# The band gap, effective hole mass and volume per atom of crystals of space group P-1 that contain oxygen

The values in the table below are the band gap, effective hole mass and volume per atom of 10 crystals of space group P-1 that contain oxygen, calculated with r2SCAN using VASP 6.6.1.

| crystal | band gap (eV) | hole mass (mₑ) | volume per atom (Å³) |
|---|---|---|---|
| TiSi2GeO8 | 2.21 | 1.476 | 8.81 |
| HfSi2GeO8 | 3.50 | 1.566 | 9.24 |
| ZrSi2GeO8 | 3.23 | 1.621 | 9.32 |
| SiGe2SnO8 | 2.63 | 1.351 | 9.59 |
| ScV2GaO8 | 2.26 | 2.481 | 10.22 |
| HfSiGePbO8 | 1.76 | 1.701 | 10.81 |
| CaMg5W2O12 | 3.08 | 2.586 | 10.89 |
| ZrHfGe2O8 | 3.25 | 1.871 | 10.92 |
| Ga8GeSnO16 | 2.84 | 3.252 | 11.29 |
| BaGe2O5 | 2.87 | 2.572 | 12.44 |

The effective hole mass follows the volume per atom fairly well, in the sense that crystals whose volume per atom is larger mostly have a larger effective hole mass too. SiGe2SnO8 and HfSi2GeO8 go against the trend. With a volume per atom of 9.59 Å³, SiGe2SnO8 lies above HfSi2GeO8 at 9.24 Å³, while its effective hole mass is smaller, at 1.351 mₑ against 1.566 mₑ.